# Volume per atom, lattice parameter c and net spin moment per atom outside the frozen 4f shells in a set of crystals of space group Pbcm that contain antimony

Each row is one of 6 crystals of space group Pbcm that contain antimony. The volume per atom, lattice parameter c and net spin moment per atom outside the frozen 4f shells come from calculations with PBE. The program was VASP. Volumes from PBE tend to be a little too large. So the densities are a little too low.

\begin{tabular}{lrrr}
\hline
crystal & volume per atom (Å³) & c (Å) & net moment per atom, without frozen 4f (μB) \\
\hline
TmCrBiSb2 & 24.48 & 6.17 & 0.482 \\
PrCrSb3 & 25.42 & 6.16 & 0.473 \\
NdCrSb3 & 25.13 & 6.14 & 0.471 \\
SmCrSb3 & 24.67 & 6.12 & 0.468 \\
PrVSb3 & 25.47 & 6.07 & 0.000 \\
DyVSb3 & 24.05 & 6.00 & 0.000 \\
\hline
\end{tabular}

On the whole, a crystal with a larger lattice parameter c also has a larger net spin moment per atom outside the frozen 4f shells. This is a tendency, not a law.